Calculated band gaps of crystals that contain phosphorus

The table lists the band gaps of 9 crystals that contain phosphorus, calculated with B3LYP in the unnamed code. All structures used here had previously been relaxed with PBEsol. The mean atomic mass given for each crystal follows from its formula alone.

```
crystal      structure  mean atomic mass (u)  band gap (eV)
Li2BiPO6            R3                  35.0           3.27
In4As3P           Amm2                  89.4           0.86
Al4As3P           Amm2                  45.5           2.61
GaPO4           C222_1                  27.4           6.75
Ga4As3P           Amm2                  66.8           1.90
Ga2In3As2P3        R3m                  72.7           1.09
TaNbP2              Cm                  84.0           0.00
Nb2AsP              Pc                  72.9           0.00
BaNaP            P-62m                  63.8           2.05
```

Along the series Al4As3P 2.61 eV, Ga4As3P 1.90 eV, In4As3P 0.86 eV, in which one element is replaced by the next down its group, the band gap falls at each step. On the whole, the band gap tends to be smaller where the mean atomic mass is higher. In4As3P and Nb2AsP run against this trend. The mean atomic mass of In4As3P is higher (89.4 u versus 72.9 u), while its band gap is larger (0.86 eV versus 0.00 eV). Averaged over the 3 crystals that contain gallium, the band gap is 3.25 eV, compared with 1.46 eV for the others.